## Computed minimum direct gap and effective electron mass across crystals that contain tin

None of the values below were measured. The minimum direct gap and effective electron mass of these 10 crystals that contain tin were calculated with LDA in VASP 6.6.1. These values rest on structures that had already been relaxed with a different method, PBE.

| crystal | structure | minimum direct gap (eV) | electron mass (mₑ) |
|---|---|---|---|
| SnO2 | Pbcn | 0.99 | 0.160 |
| Ba2Sn3PbO9 | P4/mmm | 1.20 | 0.184 |
| K2SrSnCl6 | P4/mmm | 1.58 | 0.275 |
| SrSn2PbO6 | P4/mmm | 1.84 | 0.213 |
| WSnO5 | I4mm | 1.96 | 1.003 |
| SrCaSn2O6 | P4/mmm | 2.06 | 0.194 |
| SiGeSnO6 | P2 | 2.61 | 0.474 |
| Si2SnO6 | C222 | 3.00 | 0.632 |
| BaZr2SnO6 | Pmm2 | 3.01 | 0.756 |
| Si3SnO8 | Fmm2 | 3.26 | 0.861 |

WSnO5 tops the list for effective electron mass with 1.003 mₑ, while SnO2 comes last with 0.160 mₑ. Where the minimum direct gap is larger, the effective electron mass is mostly larger too.

Not every pair fits. With a minimum direct gap of 3.00 eV, Si2SnO6 is ahead of WSnO5 at 1.96 eV, but its effective electron mass of 0.632 mₑ is smaller than the 1.003 mₑ of WSnO5. SrCaSn2O6 and K2SrSnCl6 break the pattern too: SrCaSn2O6 has the larger minimum direct gap of the two (2.06 eV against 1.58 eV), yet its effective electron mass of 0.194 mₑ is smaller than the 0.275 mₑ of K2SrSnCl6. The 3 crystals that contain strontium have a mean effective electron mass of 0.227 mₑ, the others one of 0.581 mₑ.